Minimum optical phonon frequency and lattice parameter b of crystals of space group F222

This table holds minimum optical phonon frequency and lattice parameter b for 9 crystals of space group F222, all calculated in UPET 0.3.1 at the PET-MAD-S 1.6 level.

| crystal | min. optical phonon at Γ (cm⁻¹) | b (Å) |
|---|---|---|
| GaIn3Te2Se2 | -53 | 11.50 |
| SrYIr4C4 | -89 | 9.43 |
| TaNbGe4 | 100 | 8.89 |
| ZrTiSi2Ge2 | 98 | 8.70 |
| TiWSi2Ge2 | 126 | 8.66 |
| HfTiSi2Ge2 | 102 | 8.61 |
| TiNbSi4 | 200 | 8.29 |
| NbWSi4 | 182 | 8.16 |
| TiVSi4 | 197 | 8.05 |

The highest minimum optical phonon frequency in the table belongs to TiNbSi4 (200 cm⁻¹), the lowest to SrYIr4C4 (-89 cm⁻¹). In most pairs of crystals, the one with the higher minimum optical phonon frequency has the smaller lattice parameter b. An exception: GaIn3Te2Se2 has a higher minimum optical phonon frequency than SrYIr4C4 (-53 cm⁻¹, -89 cm⁻¹), while its lattice parameter b of 11.50 Å is larger than the 9.43 Å of SrYIr4C4. Mean minimum optical phonon frequency: 151 cm⁻¹ for the 6 crystals that contain silicon, -14 cm⁻¹ for the rest.

Read a negative number in the phonon table as an imaginary frequency. A mode of this kind shows that the structure is not stable in this arrangement. Some of these crystals exist only on paper. The calculations do not show which of them can be made.